Table of density and volume per atom for crystals that contain selenium

We calculated the density and volume per atom of 20 crystals that contain selenium with PET-MAD-S 1.6+D3(BJ). The runs were done in UPET. The table shows the results. Mean atomic mass is fixed by the formula. It is not an output of the calculations.

```
crystal            density (g/cm³)  volume per atom (Å³)  mean atomic mass (u)
Hg2SeS (P-4m2)               7.746                27.451                128.05
Bi2TeSe2 (R-3m)              7.610                30.702                140.70
Bi4Te4SeS (C2/m)             7.573                31.954                145.74
Bi2SbAsTe5Se (Pm)            6.948                31.825                133.16
ZrHf3Se8 (C2/m)              6.918                25.172                104.87
Bi2Sb2Se5S (C2/m)            6.596                27.402                108.84
Zn2HgTe2Se (Imm2)            6.529                28.211                110.92
MgPbSeS (P-6m2)              6.142                23.151                 85.63
Cd10TeSe8S (C222)            5.568                28.562                 95.78
Mo2SeS3 (Pmm2)               5.505                18.454                 61.18
ZnSnPbSe4 (I-4)              5.473                30.650                101.02
Mo4SeS7 (Pm)                 5.215                18.235                 57.27
Cd3SeS2 (R3)                 5.109                26.022                 80.05
GaSe (P-6m2)                 5.064                24.379                 74.35
Ga2In2SeS3 (P3m1)            4.603                24.539                 68.03
GeSnSeS3 (P3m1)              4.590                22.096                 61.08
ZnAl2Se4 (I-42m)             4.391                23.510                 62.18
MgZnSeS (P3m1)               3.721                22.395                 50.18
Mg2SeS (P-4m2)               2.751                24.087                 39.91
Mg3SeS2 (R3)                 2.546                23.483                 36.00
```

The largest value of the density is 7.746 g/cm³, for Hg2SeS. The smallest is 2.546 g/cm³, for Mg3SeS2. The mean atomic mass and the density tend to rise together. A higher mean atomic mass mostly goes with a higher density. Cd3SeS2 is an exception. Its mean atomic mass is higher than that of Mo2SeS3 (80.05 u against 61.18 u). But its density is lower: 5.109 g/cm³ against 5.505 g/cm³. Cd3SeS2 is less dense than Mo2SeS3 because its atoms take up more room. The volumes per atom are 26.022 Å³ and 18.454 Å³. This outweighs the heavier atoms of Cd3SeS2.